For 14 crystals that contain tungsten, the formation energy and mean nearest-neighbour distance were computed with PBE in VASP 6.6.1. The table shows them. The mean atomic mass is not an output of the calculations but is fixed by the formula.

```
crystal               mean atomic mass (u)  formation energy (eV/atom)  mean nearest-neighbour distance (Å)
HfWSi4Sn2O16 (P-4m2)                  40.3                     -2.3241                                 1.72
NbCuWO6 (R3)                          48.5                     -2.0093                                 1.90
W2SO9 (Cmmm)                          45.3                     -1.4143                                 1.78
HfTiWN3 (P3m1)                        75.4                     -1.0943                                 2.18
Ta5WC6 (Cmmm)                         96.7                     -0.5041                                 2.22
ZrW5N6 (C2/m)                         91.2                     -0.1986                                 2.10
W3Si4Ge2 (Cm)                         89.9                     -0.1748                                 2.63
TaW4 (R-3m)                          183.3                     -0.0747                                 2.76
WAs2 (C2/m)                          111.2                     -0.0558                                 2.57
RuWN (P4/nmm)                         99.6                     -0.0273                                 2.31
W3Mo2 (C2/m)                         148.7                     -0.0005                                 2.75
TcW3 (Pm-3n)                         162.1                      0.0492                                 2.58
WN (zinc blende)                      98.9                      0.2013                                 2.02
Zn3WS6 (Fm-3m)                        57.2                      0.2704                                 2.55
```

There is a tendency for the mean nearest-neighbour distance to be larger in crystals whose mean atomic mass is higher. WN and Zn3WS6 go against this. The mean atomic mass of WN is higher (98.9 u against 57.2 u), but its mean nearest-neighbour distance is smaller (2.02 Å against 2.55 Å). RuWN is another exception. Its mean atomic mass is higher than that of W3Si4Ge2 (99.6 u against 89.9 u), yet its mean nearest-neighbour distance is smaller (2.31 Å against 2.63 Å). The mean nearest-neighbour distance is largest for TaW4 (2.76 Å) and smallest for HfWSi4Sn2O16 (1.72 Å). Close in mean atomic mass (91.2 u for ZrW5N6, 89.9 u for W3Si4Ge2), the two differ clearly in mean nearest-neighbour distance: 2.10 Å and 2.63 Å.